Sheets that contain molybdenum: mean nearest-neighbour distance and band gap

I computed mean nearest-neighbour distance and band gap for 6 sheets that contain molybdenum with rev-vdW-DF2, using Quantum ESPRESSO 7.5. The results are in the table.

\begin{tabular}{lrrr}
\hline
crystal & form & mean nearest-neighbour distance (Å) & band gap (eV) \\
\hline
WMoSe2S2 & single layer & 2.4535 & 1.631 \\
MoSeS & parallel, S over Mo & 2.4543 & 0.877 \\
TiMoTe4 & single layer & 2.7516 & 0.000 \\
MoTeSe & parallel, Te over a hollow & 2.6065 & 0.728 \\
NbMoS4 & 2 layers & 2.4274 & 0.000 \\
MoTe2 & parallel, Te over Mo & 2.7319 & 1.015 \\
\hline
\end{tabular}

Compare WMoSe2S2 and MoSeS: mean nearest-neighbour distance 2.4535 Å and 2.4543 Å, nearly equal. Band gap 1.631 eV and 0.877 eV, clearly apart. The mean nearest-neighbour distance and the band gap show no clear connection here. Mean band gap: 1.079 eV for the 3 crystals that contain selenium, 0.338 eV for the rest.